**Point defects in crystals that contain carbon: distance to the site's neighbours, density of states near the Fermi level and change in volume per atom**

The data cover 14 point defects in crystals that contain carbon. Their distance to the site's neighbours, density of states near the Fermi level and change in volume per atom were computed in VASP 6.6.1 at the r2SCAN level.

| crystal | crystal structure | defect | mean distance to neighbours (Å) | DOS within 0.4 eV of the Fermi level (states/eV per atom) | change in volume (%) |
|---|---|---|---|---|---|
| Si3C | P-4m2 | 16.7% Sb | 2.50 | 0.2 | 8.3 |
| Hf3Al2WC2 | P3m1 | 25% Si | 2.60 | 0.4 | 4.4 |
| ZrTiCN | R3m | Si-doped, cell of 28 atoms | 2.44 | 0.3 | 4.0 |
| Zr2HfCN2 | P-3m1 | P-doped, cell of 24 atoms | 2.45 | 0.3 | 3.5 |
| Si2Ge2C | R3m | Bi-doped, cell of 30 atoms | 2.63 | 0.2 | 2.5 |
| WC | WC type | Cl-doped, cell of 36 atoms | 2.32 | 0.1 | 2.1 |
| LiC6 | P6/mmm | 2.78% B | 1.49 | 0.2 | 1.5 |
| TiWCN | P3m1 | 25% Ta | 2.19 | 0.3 | 1.2 |
| Si5C3 | Pm | As-doped, cell of 32 atoms | 1.95 | 0.1 | 0.9 |
| ScTaC2 | Pmmn | 6.25% B | 2.31 | 0.2 | 0.7 |
| Zr2SnC | P6_3/mmc | 25% Sc | 2.31 | 0.3 | 0.3 |
| TiNbCN | P-6m2 | 16.7% Mn | 2.06 | 0.5 | −0.1 |
| WSiC2 | P3m1 | N-doped, cell of 32 atoms | 1.93 | 0.3 | −0.8 |
| HfNbAlC | P-3m1 | N-doped, cell of 32 atoms | 2.23 | 0.3 | −0.8 |

As a rule, a larger distance to the site's neighbours comes with a larger change in volume per atom. The trend is clear but not strict. N-doped HfNbAlC and LiC6 with 2.78% B form an exception. The distance to the site's neighbours of N-doped HfNbAlC is 2.23 Å, against 1.49 Å for LiC6 with 2.78% B. The change in volume per atom of N-doped HfNbAlC is −0.8 %, which is smaller than the 1.5 % of LiC6 with 2.78% B.